# Band gaps in a set of crystals that contain oxygen

Using CP2K with PBE, we calculated the band gaps for 8 crystals that contain oxygen. The table shows what came out. All structures used here had first been relaxed with PBEsol. Note for the mean atomic mass: it comes from the formula alone, not from the calculations.

| crystal | mean atomic mass (u) | band gap (eV) |
|---|---|---|
| CuBiTeO (P4/nmm) | 104.0 | 0.000 |
| Hf3GeO8 (Cm) | 61.3 | 3.605 |
| HfTiSn2O6 (Fm-3m) | 56.0 | 1.775 |
| HfTiO4 (I4_1md) | 48.4 | 2.350 |
| Zn5CoO6 (P3m1) | 40.2 | 0.000 |
| SiGeO4 (P-3m1) | 27.5 | 3.686 |
| Si3GeO8 (Fmm2) | 23.7 | 4.743 |
| LiGeBO4 (I-4) | 22.1 | 4.715 |

- The mean band gap is 4.187 eV for the 4 crystals that contain germanium and 1.031 eV for those that do not.
- As a rule of thumb for this table, the mean atomic mass is lower in crystals whose band gap is larger.
- The tendency does not hold everywhere. Compare Hf3GeO8 and Zn5CoO6: the band gap is 3.605 eV for Hf3GeO8 and 0.000 eV for Zn5CoO6, while the mean atomic mass is 61.3 u for Hf3GeO8 and 40.2 u for Zn5CoO6, so the mean atomic mass of Hf3GeO8 is higher.

With PBE, calculated band gaps tend to come out smaller than the measured values.